I calculated the elastic constant C13, formation energy and bulk modulus of 7 crystals of space group P4/mmm with SevenNet-0, using SevenNet 0.13.0, and put the results in the table below.

| crystal | C13 (GPa) | formation energy (eV/atom) | bulk modulus (GPa) |
|---|---|---|---|
| CaCuS2 | 15 | -0.96 | 55.05 |
| Sr2TaSnO6 | 62 | -2.57 | 132.13 |
| Ba2RuSnO6 | 98 | -1.99 | 137.57 |
| Ba2Sn3PbO9 | 83 | -1.95 | 139.94 |
| GdYN2 | 92 | -1.66 | 147.90 |
| KSrTi2O6 | 101 | -2.74 | 160.47 |
| GaNiPt6 | 209 | -0.25 | 226.68 |

As a rough trend, the entries with a higher bulk modulus also have a higher elastic constant C13. It doesn't hold for every pair. For Ba2Sn3PbO9 I get a bulk modulus of 139.94 GPa and an elastic constant C13 of 83 GPa, for Ba2RuSnO6 a bulk modulus of 137.57 GPa and an elastic constant C13 of 98 GPa, so Ba2Sn3PbO9 has the higher bulk modulus but its elastic constant C13 is lower. I get the highest elastic constant C13 for GaNiPt6, 209 GPa, and the lowest elastic constant C13 for CaCuS2, 15 GPa.